**Computed minimum optical phonon frequency and volume per atom for a set of crystals of three elements**

We calculated the minimum optical phonon frequency and volume per atom of 9 crystals of three elements at the r2SCAN level with the unnamed code. The values are listed in the table below.

| crystal | structure | min. optical phonon at Γ (cm⁻¹) | volume per atom (Å³) |
|---|---|---|---|
| LuPtSb | half-Heusler | 134.63 | 22.82 |
| Si3Ge4Sn | P-4m2 | 62.42 | 22.99 |
| ZrSiO4 | F-43m | 41.40 | 23.33 |
| NaSnP | P6_3mc | 36.75 | 25.57 |
| ZrIn2F6 | C2/m | 26.39 | 19.36 |
| KNi2Se2 | I4/mmm | -27.51 | 19.94 |
| Sn5PbTe6 | C2/m | -44.69 | 32.78 |
| Ag2SeBr6 | Fm-3m | -81.91 | 28.48 |
| Na4LiH5 | I4/mmm | -224.29 | 12.79 |

For the crystals considered here, knowing the minimum optical phonon frequency gives little indication of the volume per atom. Taking the 3 entries that contain tin separately, we obtain a mean volume per atom of 27.11 Å³, against 21.12 Å³ for the rest of the table. The values of volume per atom span the interval between 12.79 Å³, for Na4LiH5, and 32.78 Å³, for Sn5PbTe6. Imaginary phonon frequencies are listed here as negative numbers. Their presence shows that the structure is not stable in the form considered.